# Calculated band gap, electron affinity, ionisation energy and layer spacing for sheets that contain oxygen

For 14 sheets that contain oxygen, we calculated the band gap, electron affinity, ionisation energy and layer spacing with PBE+D3(BJ), running Quantum ESPRESSO. Here is what came out.

<table>
<tr><th>crystal</th><th>form</th><th>band gap (eV)</th><th>electron affinity (eV)</th><th>ionisation energy (eV)</th><th>layer spacing (Å)</th></tr>
<tr><td>H3OF</td><td>2 layers</td><td>7.0</td><td>1.894</td><td>8.91</td><td>3.232</td></tr>
<tr><td>AlClO</td><td>2 layers</td><td>5.8</td><td>2.087</td><td>7.87</td><td>7.831</td></tr>
<tr><td>LiPH2O2</td><td>2 layers</td><td>5.3</td><td>0.916</td><td>6.26</td><td>6.016</td></tr>
<tr><td>AlHO2</td><td>2 layers</td><td>4.5</td><td>1.262</td><td>5.72</td><td>5.964</td></tr>
<tr><td>Na2SnH6O6</td><td>2 layers</td><td>3.7</td><td>2.095</td><td>5.77</td><td>4.560</td></tr>
<tr><td>CaH2O2</td><td>4 layers</td><td>3.7</td><td>1.137</td><td>4.80</td><td>4.763</td></tr>
<tr><td>MgH2O2</td><td>2 layers</td><td>3.3</td><td>1.151</td><td>4.48</td><td>4.621</td></tr>
<tr><td>Hg2SiO4</td><td>2 layers</td><td>2.7</td><td>4.003</td><td>6.74</td><td>3.109</td></tr>
<tr><td>Si2CO2</td><td>2 layers</td><td>2.7</td><td>4.431</td><td>7.12</td><td>6.240</td></tr>
<tr><td>Mg4H2O5</td><td>2 layers</td><td>2.6</td><td>1.001</td><td>3.63</td><td>11.920</td></tr>
<tr><td>SnO2</td><td>turned 180°, O over O</td><td>2.4</td><td>5.869</td><td>8.25</td><td>5.203</td></tr>
<tr><td>Ge2CO2</td><td>3 layers</td><td>1.6</td><td>5.943</td><td>7.51</td><td>6.256</td></tr>
<tr><td>Tl2O</td><td>4 layers</td><td>0.8</td><td>3.791</td><td>4.59</td><td>6.332</td></tr>
<tr><td>AgNO2</td><td>3 layers</td><td>0.7</td><td>5.691</td><td>6.42</td><td>3.581</td></tr>
</table>

At the top end of the layer spacing column is Mg4H2O5 (11.920 Å), and at the bottom end is Hg2SiO4 (3.109 Å). We see no clear relation between the ionisation energy and the layer spacing in this table.